**Computed formation energy and volume per atom across crystals of space group I-42m**

Using SevenNet with SevenNet-0+D3(BJ), we obtained the formation energy and volume per atom of 11 crystals of space group I-42m, listed below. The mean atomic mass is not a calculated result but follows directly from the formula.

```
crystal     formation energy (eV/atom)  volume per atom (Å³)  mean atomic mass (u)
ZnGa2SiAs4                       -0.23                  22.3                 66.57
Li3PSe4                          -0.76                  22.1                 45.96
Mg2GaAgSe4                       -0.81                  25.3                 67.76
ZrHf2SnSe8                       -1.00                  23.4                 99.89
Zr2HfTiSe8                       -1.15                  22.7                 86.71
Zr3HfSe8                         -1.22                  23.1                 90.33
Zr2HfTiS8                        -1.47                  19.6                 55.44
Zr3HfS8                          -1.55                  20.1                 59.05
LaAl2BiO6                        -2.83                  10.8                 49.78
LaYAl2O6                         -3.43                  10.5                 37.78
Zr3HfO8                          -3.46                  11.4                 48.35
```

Mg2GaAgSe4 shows the largest volume per atom in the table, at 25.3 Å³, while LaYAl2O6 shows the smallest, at 10.5 Å³. The mean atomic mass and the volume per atom broadly rise together: where the mean atomic mass is higher, the volume per atom is mostly larger. The trend does not hold for Zr3HfSe8 and Mg2GaAgSe4. Although Zr3HfSe8 has the higher mean atomic mass (90.33 u versus 67.76 u), its volume per atom of 23.1 Å³ is smaller than the 25.3 Å³ of Mg2GaAgSe4. In the series Zr3HfO8 11.4 Å³, Zr3HfS8 20.1 Å³, Zr3HfSe8 23.1 Å³, only one element changes, moving down its group, and the volume per atom increases every time. For the 3 crystals that contain oxygen, the volume per atom averages 10.9 Å³. The other crystals average 22.3 Å³. Calculations of this kind do not show whether all of these crystals can be made, and some of them exist only on paper.